This section reports volume per atom and density of 14 crystals of three elements, computed with PBEsol in VASP 6.6.1. The mean atomic mass is not a calculated quantity. It follows directly from the chemical formula.

| crystal | structure | volume per atom (Å³) | density (g/cm³) | mean atomic mass (u) |
|---|---|---|---|---|
| CsPbCl3 | cubic perovskite | 35.05 | 4.2 | 89.29 |
| GeSb2Te4 | R3m | 29.90 | 6.6 | 118.08 |
| MgTl2Se2 | I4/mmm | 27.33 | 7.2 | 118.20 |
| Rb2BaO2 | P-3m1 | 26.11 | 4.3 | 68.05 |
| HCBr3 | P6_3 | 24.40 | 3.4 | 50.55 |
| BAsCl6 | P4/mmm | 20.96 | 3.0 | 37.30 |
| Ga2SbP3 | P-3m1 | 18.07 | 5.4 | 59.02 |
| LuAg3P2 | Imm2 | 17.63 | 8.8 | 93.42 |
| LaRhSi3 | I4mm | 17.60 | 6.2 | 65.22 |
| NaCaF3 | cubic perovskite | 16.79 | 2.4 | 24.01 |
| KZnF3 | cubic perovskite | 13.35 | 4.0 | 32.29 |
| RbBH4 | C222 | 12.74 | 2.2 | 16.72 |
| YNiC2 | Amm2 | 11.80 | 6.0 | 42.91 |
| RhB2N3 | P-3m1 | 7.21 | 6.4 | 27.76 |

The density and the mean atomic mass broadly rise together: a higher density usually comes with a higher mean atomic mass. RhB2N3 and CsPbCl3 do not follow this tendency. RhB2N3 has the higher density (6.4 g/cm³ against 4.2 g/cm³), but its mean atomic mass (27.76 u) is lower than that of CsPbCl3 (89.29 u). Density is mean atomic mass over volume per atom. The mean atomic mass of CsPbCl3 is higher than that of RhB2N3, but the volume per atom is larger, 35.05 Å³ against 7.21 Å³, and this makes CsPbCl3 the less dense crystal.